### Calculated shortest interatomic distance and c/a ratio for crystals of space group R-3m

The table gives shortest interatomic distance and c/a ratio for 15 crystals of space group R-3m, calculated with PBEsol in the unnamed code.

```
crystal   shortest distance (Å)   c/a
CoCuTe2                    2.56  5.03
P                          2.31  2.55
Li                         3.05  7.32
Mo2N                       2.13  5.14
Ni3Sn2S2                   2.16  2.40
GeP3                       2.24  1.34
Hf3N4                      2.02  7.37
Lu                         3.33  7.15
CaSi2                      2.36  7.74
As                         2.52  2.60
Sb                         2.91  2.51
Bi                         3.06  2.52
Re                         2.73  7.25
Mg                         3.17  7.36
YOF                        2.25  4.99
```

Across these crystals, shortest interatomic distance and c/a ratio appear unrelated.